The table below gives the minimum direct gap, ionisation energy and electron affinity of 9 films that contain gallium, calculated with LDA in SIESTA. Prior to these calculations, all structures had been relaxed using PBEsol.

\begin{tabular}{lrrrrr}
\hline
crystal & crystal structure & film & minimum direct gap (eV) & ionisation energy (eV) & electron affinity (eV) \\
\hline
Ga3AlN4(010) & Cm & 6.3 Å & 2.1 & 6.1 & 4.0 \\
GaTlTe2(101) & I4/mcm & 5.3 Å & 0.7 & 5.0 & 4.3 \\
GaBP2(11-20) & P3m1 & 7.0 Å & 1.1 & 5.3 & 4.4 \\
Al2GaP3(100) & I-4m2 & 5.8 Å & 0.5 & 5.6 & 5.3 \\
Al4GaSb5(11-20) & R3m & 4.4 Å & 1.5 & 5.1 & 3.7 \\
GaN(10-10) & wurtzite & 5.5 Å & 2.2 & 6.0 & 4.0 \\
Al2Ga2GeO8(001) & C2/m & 22.9 Å & 1.4 & 7.0 & 5.6 \\
Ga2InP3(100) & I-4m2 & 5.9 Å & 0.7 & 5.2 & 5.0 \\
GaAlP2(11-20) & P3m1 & 11.5 Å & 1.7 & 5.6 & 4.1 \\
\hline
\end{tabular}

At 2.2 eV, the minimum direct gap of GaN(10-10) exceeds that of every other entry, and at 0.5 eV, the minimum direct gap of Al2GaP3(100) is below all the rest. On balance, a larger electron affinity goes with a smaller minimum direct gap in this set. One departure from the trend involves Al2Ga2GeO8(001) and GaTlTe2(101). The electron affinity is 5.6 eV for Al2Ga2GeO8(001) and 4.3 eV for GaTlTe2(101), whereas the minimum direct gap is 1.4 eV and 0.7 eV respectively, so the minimum direct gap of Al2Ga2GeO8(001) is larger despite its larger electron affinity. Splitting the table, the 4 entries that contain phosphorus average 1.0 eV in minimum direct gap, compared with 1.6 eV for the others.